**Table of mean nearest-neighbour distance and surface energy: films with (001) faces**

The table gives mean nearest-neighbour distance and surface energy for 17 films with (001) faces, calculated with MACE-MPA-0 in MACE.

| crystal | crystal structure | film | mean nearest-neighbour distance (Å) | surface energy (J/m²) |
|---|---|---|---|---|
| TaW2(001) | Fmmm | 20.3 Å | 2.76 | 3.4 |
| W2Mo(001) | Fmmm | 6.7 Å | 2.73 | 3.2 |
| WMo2(001) | Fmmm | 6.7 Å | 2.72 | 2.9 |
| Co2Cu3(001) | Immm | 6.3 Å | 2.48 | 2.8 |
| Ni(001) | fcc | 5.2 Å | 2.42 | 2.6 |
| TaMo2(001) | Cmcm | 4.5 Å | 2.66 | 2.6 |
| Fe(001) | bcc | 21.2 Å | 2.48 | 2.5 |
| LuNbO4(001) | P2_1 | 5.3 Å | 2.01 | 2.1 |
| SiO2(001) | P4_12_12 | 8.9 Å | 1.60 | 1.9 |
| PtSi(001) | Pnma | 8.9 Å | 2.43 | 1.4 |
| HfSnO4(001) | P2_1/c | 5.4 Å | 2.00 | 1.2 |
| HfO2(001) | I4_1/amd | 5.2 Å | 2.07 | 1.2 |
| Al(001) | fcc | 6.0 Å | 2.86 | 1.0 |
| Au(001) | fcc | 8.3 Å | 2.93 | 0.9 |
| CuP2(001) | P2_1/c | 6.9 Å | 2.19 | 0.9 |
| GeSnO4(001) | P2/c | 5.1 Å | 1.81 | 0.9 |
| Al3Ag(001) | C2/m | 9.9 Å | 2.72 | 0.7 |

The lowest surface energy is that of Al3Ag(001), 0.7 J/m². The highest is that of TaW2(001), 3.4 J/m². In this set, the surface energy does not follow the mean nearest-neighbour distance in any clear way. Taking the 3 crystals that contain tungsten, the surface energy averages 3.2 J/m², against 1.6 J/m² for the remainder.